The table lists the lattice parameter a and formation energy of 8 crystals of space group I-4, calculated with optPBE-vdW in VASP. The mean atomic mass in the table is not a result of the calculations. It follows directly from the chemical formula.

| crystal | mean atomic mass (u) | a (Å) | formation energy (eV/atom) |
|---|---|---|---|
| Zn2GaPN4 | 36 | 4.53 | -0.496 |
| ZnCuAgSiSe4 | 73 | 5.69 | -0.357 |
| CuAgHgSiSe4 | 89 | 5.99 | -0.236 |
| Zn2SiSnAs4 | 72 | 5.83 | -0.176 |
| ZnAg2GeTe4 | 108 | 6.44 | -0.159 |
| ZnAu2GeTe4 | 130 | 6.35 | -0.110 |
| Zn2SiSnSb4 | 96 | 6.29 | -0.008 |
| Zn2SiSnBi4 | 139 | 6.50 | 0.140 |

Of all crystals listed, Zn2SiSnBi4 has the highest formation energy (0.140 eV/atom), while Zn2GaPN4 has the lowest formation energy (-0.496 eV/atom). In most cases, the crystals with the larger lattice parameter a also have the higher formation energy.

The tendency does not hold for ZnAg2GeTe4 and Zn2SiSnSb4. Although ZnAg2GeTe4 has a larger lattice parameter a, 6.44 Å compared with 6.29 Å, its formation energy of -0.159 eV/atom is lower than the -0.008 eV/atom of Zn2SiSnSb4. ZnAg2GeTe4 and Zn2SiSnBi4 match closely in lattice parameter a (6.44 Å, 6.50 Å) but not in formation energy (-0.159 eV/atom, 0.140 eV/atom). A mean formation energy of -0.015 eV/atom is found for the 3 crystals that contain tin, while the other crystals average -0.272 eV/atom.